The following table summarizes the volume per atom and bulk modulus of 16 crystals that contain zirconium, as calculated with UPET 0.3.1 at the PET-OMat-S level.

```
crystal                volume per atom (Å³)  bulk modulus (GPa)
ZrHfCu2Si4 (P4mm)                     15.40               128.3
ZrCr3N4 (Cmmm)                         9.81               209.3
ZrIrSi2 (Pmn2_1)                      15.52               171.5
ZrTi2NbSi4 (Pm)                       15.76               151.2
ZrHf2TaN4 (Cmmm)                      11.51               270.9
ZrHfTiPdSi4 (Pm)                      16.23               134.0
Zr4Fe3Mo5 (C2/m)                      16.72               154.8
ZrWC (P3m1)                           14.46               202.5
ZrHf3Mn8 (P3m1)                       14.10               151.9
Zr3Hf2N5 (Immm)                       11.94               242.2
Zr2HfNbO8 (Pmm2)                      11.32               166.9
ZrHf4Ti2IrSi8 (Pm)                    16.25               150.7
Zr2Hf3TiN6 (P2/m)                     11.54               242.8
ZrHf2C2N (P2/m)                       12.43               236.2
ZrHf3O8 (C222)                        14.25               182.7
ZrPtGe (half-Heusler)                 19.90               141.1
```

The largest volume per atom in the table is found for ZrPtGe (19.90 Å³), and the smallest for ZrCr3N4 (9.81 Å³). A larger volume per atom is generally accompanied by a lower bulk modulus, although the trend is not strict. Contrary to this tendency, Zr4Fe3Mo5 has a larger volume per atom than ZrHfCu2Si4 (16.72 Å³ against 15.40 Å³), while its bulk modulus is higher (154.8 GPa against 128.3 GPa). Another deviation is observed for ZrHf2C2N, whose volume per atom is larger than that of Zr2HfNbO8 (12.43 Å³ versus 11.32 Å³). Nevertheless, the bulk modulus obtained for ZrHf2C2N, 236.2 GPa, is higher than the 166.9 GPa found for Zr2HfNbO8. The 5 crystals that contain nitrogen have a mean volume per atom of 11.45 Å³, compared with 15.45 Å³ for the others. A similar volume per atom does not imply a similar bulk modulus, as shown by ZrHf2TaN4 (11.51 Å³, 270.9 GPa) and Zr2HfNbO8 (11.32 Å³, 166.9 GPa).